**Table of formation energy, mean nearest-neighbour distance and maximum atomic spin moment for crystals that contain tellurium**

This page collects calculated formation energy, mean nearest-neighbour distance and maximum atomic spin moment for 7 crystals that contain tellurium. The calculations were carried out in the unnamed plane-wave code at the rVV10 level. The mean atomic mass is derived from the formula of each crystal rather than calculated.

| crystal | formation energy (eV/atom) | mean nearest-neighbour distance (Å) | max. spin moment of an atom (μB) | mean atomic mass (u) |
|---|---|---|---|---|
| CoMoTeO6 (P2_12_12) | −1.5244 | 1.877 | 2.6 | 42.1 |
| VTe2 (CdI2 type) | −0.2407 | 2.742 | 1.4 | 102.0 |
| V3WTe4Se4 (P3m1) | −0.3671 | 2.624 | 0.9 | 96.9 |
| VMoTe3S (P3m1) | −0.3482 | 2.646 | 0.9 | 93.6 |
| V3WTe4S4 (P3m1) | −0.5027 | 2.577 | 0.8 | 81.3 |
| Re3WTe3Se5 (P3m1) | 0.0248 | 2.626 | 0.4 | 126.7 |
| TiZnSnTe4 (R3m) | −0.3610 | 2.813 | 0.3 | 106.1 |

For TiZnSnTe4, a mean nearest-neighbour distance of 2.813 Å is calculated, which is the largest in the table. The smallest mean nearest-neighbour distance is that of CoMoTeO6, 1.877 Å. Crystals with a higher mean atomic mass tend to have a larger mean nearest-neighbour distance as well. An exception is found for Re3WTe3Se5 and VTe2: the mean atomic mass of Re3WTe3Se5 is higher (126.7 u against 102.0 u), yet its mean nearest-neighbour distance is smaller (2.626 Å against 2.742 Å).